## Calculated formation energy, band gap, lattice parameter a and effective electron mass of crystals of space group Fm-3m that contain chlorine

Given: the formation energy, band gap, lattice parameter a and effective electron mass of 6 crystals of space group Fm-3m that contain chlorine, as calculated with r2SCAN in the unnamed plane-wave code.

| crystal | formation energy (eV/atom) | band gap (eV) | a (Å) | electron mass (mₑ) |
|---|---|---|---|---|
| K2AgSbCl6 | -1.42 | 1.58 | 10.5884 | 0.36 |
| Cs2AgSbCl6 | -1.53 | 1.64 | 10.7108 | 0.36 |
| Cs2PtCl6 | -1.53 | 2.29 | 10.3370 | 0.92 |
| Cs2InAgCl6 | -1.69 | 1.60 | 10.5169 | 0.30 |
| Rb2SnCl6 | -1.76 | 3.05 | 10.1794 | 0.53 |
| Cs2SnCl6 | -1.80 | 3.19 | 10.4824 | 0.61 |

As a tendency, the band gap is larger where the effective electron mass is larger. The tendency does not hold for K2AgSbCl6 against Cs2InAgCl6. With an effective electron mass of 0.36 mₑ against 0.30 mₑ, K2AgSbCl6 still has a band gap of 1.58 eV, which is smaller than the 1.60 eV of Cs2InAgCl6. The largest effective electron mass belongs to Cs2PtCl6, at 0.92 mₑ, and the smallest effective electron mass to Cs2InAgCl6, at 0.30 mₑ.